This file covers 11 crystals that contain oxygen. Their band gap, density and volume per atom are results of calculations with PW91 in SIESTA, not measured values. The mean atomic mass is determined by the formula and is therefore independent of the method used.

| crystal | band gap (eV) | density (g/cm³) | mean atomic mass (u) | volume per atom (Å³) |
|---|---|---|---|---|
| Ba2ZrPbO6 (P4/mmm) | 0.00 | 7.01 | 66.9 | 15.8 |
| Ba2TiTaO6 (P4/mmm) | 0.00 | 7.31 | 59.9 | 13.6 |
| Ag2ReTcO8 (I-4) | 1.66 | 6.15 | 52.2 | 14.1 |
| La2Hf2O7 (Fd-3m) | 4.27 | 7.80 | 67.9 | 14.5 |
| KTaO3 (cubic perovskite) | 2.02 | 6.86 | 53.6 | 13.0 |
| HfTiPb2O6 (Amm2) | 2.35 | 8.88 | 73.7 | 13.8 |
| ScInO3 (R3c) | 2.52 | 5.44 | 41.6 | 12.7 |
| ScAlIn2O6 (Cm) | 2.03 | 5.38 | 39.8 | 12.3 |
| Ba2ZrTiO6 (P4mm) | 2.30 | 5.92 | 51.0 | 14.3 |
| Ba3In2Cl2O5 (I4/mmm) | 1.36 | 5.57 | 66.0 | 19.7 |
| CrIn2O6 (P-31m) | 0.49 | 5.97 | 42.0 | 11.7 |

Values of the volume per atom lie between 11.7 Å³, for CrIn2O6, and 19.7 Å³, for Ba3In2Cl2O5. The mean atomic mass and the volume per atom broadly increase together: where the mean atomic mass is higher, the volume per atom is usually larger. The tendency does not hold for Ba2TiTaO6 and Ba2ZrTiO6. Although the mean atomic mass of Ba2TiTaO6 is higher (59.9 u compared with 51.0 u), its volume per atom, 13.6 Å³, is smaller than that of Ba2ZrTiO6, 14.3 Å³.

As is usual for PW91, the calculated band gaps are expected to be smaller than measured band gaps. Volumes obtained with PW91 tend to be slightly larger than measured ones, which makes the densities slightly too low.